# Effective electron mass and density of crystals of space group Pm that contain sulfur

The table below lists the effective electron mass and density of 10 crystals of space group Pm that contain sulfur. All values were calculated with r2SCAN+D3(BJ) using VASP 6.6.1.

\begin{tabular}{lrr}
\hline
crystal & electron mass (mₑ) & density (g/cm³) \\
\hline
In8Se7S & 0.13 & 5.348 \\
HfPtSe2S2 & 0.42 & 7.563 \\
InSbS & 0.33 & 4.825 \\
W3MoTe2SeS5 & 0.65 & 7.775 \\
Sb8Te5SeS6 & 0.29 & 5.401 \\
TaGaSe2S2 & 0.29 & 5.763 \\
W2Mo2Te5S3 & 0.66 & 7.779 \\
Bi4SeS3Cl4 & 0.63 & 6.032 \\
W3MoTe2Se3S3 & 0.68 & 8.206 \\
Bi4Se3SCl4 & 0.39 & 6.245 \\
\hline
\end{tabular}

There is a tendency in the table for the effective electron mass to be larger where the density is higher. We should not read too much into this tendency. For Sb8Te5SeS6 the density is 5.401 g/cm³ and for InSbS it is 4.825 g/cm³, so Sb8Te5SeS6 has the higher density. Its effective electron mass, however, is smaller, at 0.29 mₑ against 0.33 mₑ. If we take the 3 crystals that contain molybdenum, their mean density is 7.920 g/cm³. For the remaining crystals it is 5.882 g/cm³. The density of W3MoTe2Se3S3, 8.206 g/cm³, is the highest in the table, while that of InSbS, 4.825 g/cm³, is the lowest.